Please find below the band gaps of 7 crystals of two elements, which I calculated with AM05 in ABINIT. The mean atomic mass follows from the formula alone and was not calculated.

| crystal | structure | band gap (eV) | mean atomic mass (u) |
|---|---|---|---|
| PbF2 | fluorite | 4.4 | 81.73 |
| CsI | CsCl type | 3.9 | 129.91 |
| MgS | wurtzite | 3.4 | 28.18 |
| AgI | zinc blende | 1.3 | 117.39 |
| WO3 | ReO3 type | 0.6 | 57.96 |
| PbS | rock salt | 0.3 | 119.63 |
| PdTe | NiAs type | 0.0 | 117.01 |

In the table, PbF2 has the largest band gap and PdTe the smallest band gap, with values of 4.4 eV and 0.0 eV respectively. The band gap does not follow the mean atomic mass in any clear way here.